Minimum direct gap and formation energy of crystals of three elements

For 7 crystals of three elements, the minimum direct gap and formation energy listed here come from calculations with PBEsol, carried out in the unnamed code.

```
crystal,structure,minimum direct gap (eV),formation energy (eV/atom)
LaYO3,P-6m2,2.09,-3.306
SrTiO3,P4mm,2.27,-3.257
Sr3Nb2O8,R-3m,4.28,-2.940
BaNiF6,R-3m,1.44,-2.479
K5AgSe3,P-62m,1.11,-0.831
Cd6SeS5,P-4m2,0.86,-0.628
GaBP2,Ima2,0.51,-0.182
```

The highest formation energy in the table belongs to GaBP2, at -0.182 eV/atom, while LaYO3 sits at the other end with -3.306 eV/atom. In most cases, the crystals with the higher formation energy turn out to be the ones with the smaller minimum direct gap. Not every crystal follows suit. Although Sr3Nb2O8 exceeds LaYO3 in formation energy, with -2.940 eV/atom against -3.306 eV/atom, its minimum direct gap of 4.28 eV is larger than that of LaYO3, which is 2.09 eV. The 3 crystals in the table that contain oxygen have a mean formation energy of -3.168 eV/atom, compared with -1.030 eV/atom for the rest.